# Bulk modulus, elastic constant C33 and density, computed for crystals that contain iodine

The table lists bulk modulus, elastic constant C33 and density for 12 crystals that contain iodine. All values were calculated at the MACE-MPA-0+D3(BJ) level with MACE.

```
crystal    structure  bulk modulus (GPa)  C33 (GPa)  density (g/cm³)
CdI2        P4_2/nmc                12.5         16             5.12
SbAsI3Cl3         P3                 6.5         10             3.94
Li4I3Cl         P3m1                15.5         19             3.28
K2PtI4        P4/mmm                10.6         15             4.46
AgBiSbI          R3m                25.9         34             7.52
BaYbPI           R3m                39.4         62             5.85
Bi2IBrO2        P4mm                29.0         13             8.26
BiSbI6          P312                 7.7         13             5.45
SeI2          rutile                12.7         44             4.53
Zn2PI           P3m1                39.5         56             4.73
HgI2        P4_2/nmc                 8.6         10             6.21
BiSbI6            R3                 9.3         16             5.55
```

Bulk modulus and elastic constant C33 tend to rise together across the table. The tendency does not hold for Bi2IBrO2 compared with CdI2. Although Bi2IBrO2 has the higher bulk modulus (29.0 GPa, against 12.5 GPa for CdI2), its elastic constant C33 of 13 GPa is lower than the 16 GPa of CdI2. Similar bulk modulus does not imply similar elastic constant C33: CdI2 has 12.5 GPa and 16 GPa, SeI2 has 12.7 GPa and 44 GPa.